**Crystals of the WC type that contain carbon: mean nearest-neighbour distance and lattice parameter c**

All 6 crystals of the WC type that contain carbon in the table were run with PBE in the unnamed code, and the columns give mean nearest-neighbour distance and lattice parameter c.

```
crystal  mean nearest-neighbour distance (Å)  c (Å)
SiC                                    2.094   2.57
MoC                                    2.198   2.83
WC                                     2.207   2.85
NbC                                    2.277   2.87
TaC                                    2.275   2.88
SnC                                    2.465   3.06
```

Of all entries, SnC shows the largest mean nearest-neighbour distance, 2.465 Å, and SiC the smallest, 2.094 Å. In general, a larger mean nearest-neighbour distance comes with a larger lattice parameter c in this table. Compare NbC with TaC: NbC has the larger mean nearest-neighbour distance, 2.277 Å against 2.275 Å, while its lattice parameter c of 2.87 Å is smaller than the 2.88 Å of TaC.